Computed substitution energy and maximum gap near the Fermi level, tin-doped crystals

For 9 tin-doped crystals, the substitution energy and maximum gap near the Fermi level below were calculated with PBE in ABINIT.

```
crystal    crystal structure                      defect  substitution energy (eV)  max. gap near the Fermi level (eV)
AlGaO3                   R32  Sn-doped, cell of 40 atoms                       6.1                                2.87
Al4C3                   R-3m  Sn-doped, cell of 28 atoms                       3.7                                1.09
Al5GaN6                   Cm  Sn-doped, cell of 24 atoms                       5.4                                2.55
TaAlO4                I4_1md  Sn-doped, cell of 36 atoms                       5.1                                2.39
AlGaPN                   R3m  Sn-doped, cell of 28 atoms                       0.8                                0.30
K2NbSbO6               Fm-3m  Sn-doped, cell of 40 atoms                       6.2                                1.33
Si                      C2/m  Sn-doped, cell of 32 atoms                       0.4                                0.39
Al2O3                   R-3c  Sn-doped, cell of 40 atoms                       7.0                                3.47
Al2GaInN4                R3m  Sn-doped, cell of 32 atoms                       0.8                                1.00
```

Sn-doped Al2O3 has the highest substitution energy in the table, 7.0 eV. Sn-doped Si has the lowest substitution energy, 0.4 eV. Where the maximum gap near the Fermi level is larger, the substitution energy tends to be higher as well. Sn-doped Al5GaN6 breaks this tendency: its maximum gap near the Fermi level is larger than that of Sn-doped K2NbSbO6 (2.55 eV against 1.33 eV), yet its substitution energy is lower (5.4 eV against 6.2 eV). The 4 crystals that contain oxygen have a mean substitution energy of 6.1 eV, the others one of 2.2 eV. The defects are neutral, and their energies are for atoms exchanged with the pure elements.